The table lists 12 point defects in crystals that contain titanium. For each one it gives the maximum shift of a host atom and density of states near the Fermi level. All values were calculated with LDA in Quantum ESPRESSO.

```
crystal    crystal structure                                                                     defect  max. shift of a host atom (Å)  DOS within 0.4 eV of the Fermi level (states/eV per atom)
Ti4CN3                  Pmmm                                          N-on-C antisite, cell of 32 atoms                           0.02                                                      0.378
TiN                   I4/mmm  N interstitial, −4.5% biaxial strain in the (001) plane, cell of 33 atoms                           0.62                                                      0.334
LaTi3Si4                  Pm                                 Si vacancy (site 3 of 4), cell of 31 atoms                           0.15                                                      0.729
TiIrRu2O8               Cmm2                                 Ru vacancy (site 1 of 2), cell of 23 atoms                           0.20                                                      0.602
ZrTiN2                P4/mmm                                               Ti vacancy, cell of 31 atoms                           0.13                                                      0.389
Ti3V2Si3            P6_3/mcm                                                V vacancy, cell of 31 atoms                           0.05                                                      0.665
HfTiN2                P4/mmm                                        Ti-on-Hf antisite, cell of 32 atoms                           0.04                                                      0.380
Ti3WN4                 P-3m1                                 Ti vacancy (site 2 of 2), cell of 31 atoms                           0.20                                                      0.415
TiAlMoC                P-6m2                                               Ti vacancy, cell of 31 atoms                           0.10                                                      0.513
Ti3NbSi4                Pmmm                                 Si vacancy (site 2 of 2), cell of 31 atoms                           0.08                                                      0.640
Ti2CN                   R-3m                                           O interstitial, cell of 29 atoms                           0.22                                                      0.299
Ti4AlInC2              P-6m2                                                C vacancy, cell of 31 atoms                           0.07                                                      0.474
```

The N-on-C antisite in Ti4CN3 has the smallest maximum shift of a host atom of all entries. The N interstitial in TiN has the largest maximum shift of a host atom. We find no clear link between density of states near the Fermi level and maximum shift of a host atom in this data.